Computed maximum gap near the Fermi level, defect formation energy and maximum shift of a host atom of some oxygen interstitials

The table collects calculated maximum gap near the Fermi level, defect formation energy and maximum shift of a host atom for 9 oxygen interstitials. The method was PBE, and the program CP2K 2026.2.

| crystal | crystal structure | defect | max. gap near the Fermi level (eV) | defect formation energy (eV) | max. shift of a host atom (Å) |
|---|---|---|---|---|---|
| MgO | R-3m | O interstitial, −2.4% biaxial strain in the (111) plane, cell of 33 atoms | 4.55 | 8.108 | 0.69 |
| ZrHfO4 | I4_1/a | O interstitial, cell of 25 atoms | 4.10 | 1.957 | 0.64 |
| Cs4TiGeCl12 | R-3m | O interstitial, cell of 37 atoms | 1.97 | 0.442 | 1.09 |
| BaSr2Ti3O9 | P4/mmm | O interstitial, cell of 31 atoms | 1.31 | 4.574 | 0.48 |
| ZrSO | P4/nmm | O interstitial, cell of 25 atoms | 1.13 | 0.042 | 0.51 |
| ZnSe | zinc blende | O interstitial, cell of 33 atoms | 1.07 | 0.364 | 0.75 |
| SnO2 | P4_2/mnm | O interstitial, cell of 25 atoms | 0.47 | 4.593 | 0.73 |
| K2PtC2 | P-3m1 | O interstitial, cell of 31 atoms | 0.34 | −0.565 | 0.63 |
| LuNiSb | half-Heusler | O interstitial, cell of 25 atoms | 0.21 | −1.185 | 0.47 |

Crystals with a higher defect formation energy mostly have a larger maximum gap near the Fermi level as well. Not every pair fits, however. For the O interstitial in SnO2 and the O interstitial in Cs4TiGeCl12 the defect formation energy is 4.593 eV and 0.442 eV, and the maximum gap near the Fermi level is 0.47 eV and 1.97 eV, so the higher defect formation energy here goes with the smaller maximum gap near the Fermi level. Of all the crystals listed, the O interstitial in MgO has the highest defect formation energy (8.108 eV) and the O interstitial in LuNiSb the lowest (−1.185 eV). The defects are neutral, and their energies refer to atoms exchanged with the pure elements.